Films that contain oxygen: calculated electron affinity and band gap

We calculated the electron affinity and band gap of 13 films that contain oxygen with PBE+rVV10L in VASP, and the table collects the results. The geometries come from an earlier relaxation with PBEsol.

<table>
<tr><th>crystal</th><th>crystal structure</th><th>film</th><th>electron affinity (eV)</th><th>band gap (eV)</th></tr>
<tr><td>ZrGeO4(001)</td><td>I4_1/a</td><td>10.5 Å</td><td>3.7</td><td>3.9</td></tr>
<tr><td>MgZr2O5(001)</td><td>Cmcm</td><td>10.4 Å</td><td>1.7</td><td>3.7</td></tr>
<tr><td>SiO2(001)</td><td>P4_32_12</td><td>8.8 Å</td><td>4.6</td><td>3.5</td></tr>
<tr><td>ZrHfO4(010)</td><td>Pc</td><td>5.0 Å</td><td>3.8</td><td>3.4</td></tr>
<tr><td>MgGeO3(0001)</td><td>R-3</td><td>4.6 Å</td><td>1.8</td><td>3.2</td></tr>
<tr><td>Al2O3(001)</td><td>C2/m</td><td>21.9 Å</td><td>3.7</td><td>2.9</td></tr>
<tr><td>LiInO2(100)</td><td>I4_1/amd</td><td>8.7 Å</td><td>3.6</td><td>1.9</td></tr>
<tr><td>ScGa2InO6(10-10)</td><td>P-3m1</td><td>8.6 Å</td><td>4.5</td><td>1.9</td></tr>
<tr><td>Ca2SnO4(100)</td><td>Pbam</td><td>8.6 Å</td><td>4.1</td><td>1.6</td></tr>
<tr><td>Mg2ZnO3(10-10)</td><td>P-3m1</td><td>5.2 Å</td><td>4.3</td><td>1.3</td></tr>
<tr><td>ZnO(10-10)</td><td>wurtzite</td><td>8.4 Å</td><td>4.8</td><td>1.0</td></tr>
<tr><td>CoSbO4(110)</td><td>Imma</td><td>8.4 Å</td><td>5.1</td><td>0.7</td></tr>
<tr><td>GeO2(001)</td><td>rutile</td><td>8.7 Å</td><td>6.4</td><td>0.6</td></tr>
</table>

Comparing any two crystals, the one with the larger electron affinity usually has the smaller band gap. The tendency does not hold for SiO2(001) and LiInO2(100). Although SiO2(001) has the larger electron affinity, 4.6 eV compared with 3.6 eV, its band gap of 3.5 eV is larger than the 1.9 eV of LiInO2(100). ZrGeO4(001) and MgGeO3(0001) form a further exception: ZrGeO4(001) has the larger electron affinity (3.7 eV against 1.8 eV), yet its band gap of 3.9 eV is larger than the 3.2 eV of MgGeO3(0001). The electron affinity ranges from 1.7 eV for MgZr2O5(001) to 6.4 eV for GeO2(001). A mean electron affinity of 2.6 eV holds for the 3 crystals that contain magnesium, against 4.4 eV for the rest.